Calculations with PBEsol in the unnamed plane-wave code have given us the shear modulus, electron–phonon coupling constant and phonon-limited resistivity at 300 K of 15 crystals that contain nickel, which are set out in the table below.

```json
[
  {"crystal": "NiCu2Ag (I4/mmm)", "shear modulus (GPa)": 52.5, "electron–phonon coupling λ": 0.08, "resistivity from phonons at 300 K (μΩ cm)": 2.6},
  {"crystal": "Ta2Al3Ni (P6_3/mmc)", "shear modulus (GPa)": 125.3, "electron–phonon coupling λ": 0.13, "resistivity from phonons at 300 K (μΩ cm)": 16.9},
  {"crystal": "Al3NiRhRu (P4mm)", "shear modulus (GPa)": 113.0, "electron–phonon coupling λ": 0.16, "resistivity from phonons at 300 K (μΩ cm)": 8.5},
  {"crystal": "In2Ni3Ag (P-6m2)", "shear modulus (GPa)": 47.7, "electron–phonon coupling λ": 0.21, "resistivity from phonons at 300 K (μΩ cm)": 13.4},
  {"crystal": "AlNiRh (P3m1)", "shear modulus (GPa)": 90.6, "electron–phonon coupling λ": 0.21, "resistivity from phonons at 300 K (μΩ cm)": 9.8},
  {"crystal": "Al4CoNi2Ir (Pmmm)", "shear modulus (GPa)": 88.8, "electron–phonon coupling λ": 0.23, "resistivity from phonons at 300 K (μΩ cm)": 11.1},
  {"crystal": "NiSi2 (fluorite)", "shear modulus (GPa)": 52.7, "electron–phonon coupling λ": 0.27, "resistivity from phonons at 300 K (μΩ cm)": 11.1},
  {"crystal": "NiPtSi2 (Pmn2_1)", "shear modulus (GPa)": 80.5, "electron–phonon coupling λ": 0.29, "resistivity from phonons at 300 K (μΩ cm)": 15.5},
  {"crystal": "NbAl3Ni2 (P4/mmm)", "shear modulus (GPa)": 84.5, "electron–phonon coupling λ": 0.30, "resistivity from phonons at 300 K (μΩ cm)": 13.2},
  {"crystal": "TiAlNiCu (F-43m)", "shear modulus (GPa)": 67.9, "electron–phonon coupling λ": 0.30, "resistivity from phonons at 300 K (μΩ cm)": 33.8},
  {"crystal": "CoNiMo2 (Pmmm)", "shear modulus (GPa)": 125.1, "electron–phonon coupling λ": 0.31, "resistivity from phonons at 300 K (μΩ cm)": 11.7},
  {"crystal": "Zr3Al3NiCu2 (P-62m)", "shear modulus (GPa)": 76.3, "electron–phonon coupling λ": 0.40, "resistivity from phonons at 300 K (μΩ cm)": 63.9},
  {"crystal": "Al3Ni2Rh (P-3m1)", "shear modulus (GPa)": 54.4, "electron–phonon coupling λ": 0.41, "resistivity from phonons at 300 K (μΩ cm)": 10.5},
  {"crystal": "NiW (P4/mmm)", "shear modulus (GPa)": 112.5, "electron–phonon coupling λ": 0.54, "resistivity from phonons at 300 K (μΩ cm)": 14.2},
  {"crystal": "NiMo3 (Pm-3n)", "shear modulus (GPa)": 115.9, "electron–phonon coupling λ": 1.13, "resistivity from phonons at 300 K (μΩ cm)": 49.6}
]
```

The highest shear modulus in the table belongs to Ta2Al3Ni (125.3 GPa), and the lowest to In2Ni3Ag (47.7 GPa). Knowing the phonon-limited resistivity at 300 K of a crystal in this table tells us little about its shear modulus.